For 7 crystals that contain tellurium, the table gives the Debye temperature, shear modulus and mean nearest-neighbour distance as calculated with PBEsol in GPAW.

| crystal | elastic Debye temperature (K) | shear modulus (GPa) | mean nearest-neighbour distance (Å) |
|---|---|---|---|
| Ca4TeSe3 (Pm-3m) | 307.16 | 32 | 2.997 |
| CaAgTeF (P4/nmm) | 254.16 | 26 | 2.622 |
| Zn5HgTe6 (Cm) | 205.54 | 22 | 2.632 |
| Li2Ag2TeSe (P4mm) | 198.79 | 16 | 2.738 |
| MgCd2Te2Se (P3m1) | 177.19 | 14 | 2.707 |
| RbK3Na4Te4 (P-43m) | 133.32 | 5 | 3.341 |
| Li3NbTe3S (R3m) | 119.66 | 4 | 2.457 |

RbK3Na4Te4 tops the table in mean nearest-neighbour distance with 3.341 Å, while Li3NbTe3S is at the bottom with 2.457 Å. Across these crystals, mean nearest-neighbour distance and shear modulus do not follow each other in any clear way.